## Computed volume per atom and minimum direct gap, crystals of two elements

For 15 crystals of two elements, volume per atom and minimum direct gap were calculated with r2SCAN+D3(BJ), using the unnamed plane-wave code. The results are collected below. The mean atomic mass needs no calculation, since it follows from each formula.

```
crystal	structure	volume per atom (Å³)	mean atomic mass (u)	minimum direct gap (eV)
SiF4	C2/c	13.569	20.82	9.0
V2O5	Pmmn	12.438	25.98	2.4
TiO2	P4_2/mnm	10.320	26.62	2.2
TeO3	R-3c	11.382	43.90	2.1
MgSe	rock salt	20.061	51.64	3.6
Se2C	C222_1	20.465	56.65	1.0
SnS2	Fd-3m	23.132	60.94	1.6
SnS2	P6_3mc	23.039	60.94	1.9
HfO2	Pca2_1	11.050	70.16	5.2
GeSe2	C222_1	29.645	76.86	1.6
ZrSe2	P4_2/nmc	23.743	83.06	0.8
Te2C	Pnma	34.857	89.07	1.2
SnSe2	CdI2 type	26.298	92.22	1.5
Sb2Se3	C2/m	28.110	96.09	0.9
InSe	C2/m	26.845	96.90	1.6
```

SiF4 has the largest minimum direct gap in the table (9.0 eV), and ZrSe2 has the smallest minimum direct gap (0.8 eV). For most crystals, the larger the volume per atom, the smaller the minimum direct gap.

SiF4 and TiO2 go against this. SiF4 has the larger volume per atom (13.569 Å³ against 10.320 Å³), yet its minimum direct gap, 9.0 eV, is larger than that of TiO2, 2.2 eV. The tendency likewise fails for GeSe2 and Se2C. With 29.645 Å³ against 20.465 Å³, GeSe2 has the larger volume per atom, while its minimum direct gap (1.6 eV) is larger than that of Se2C (1.0 eV).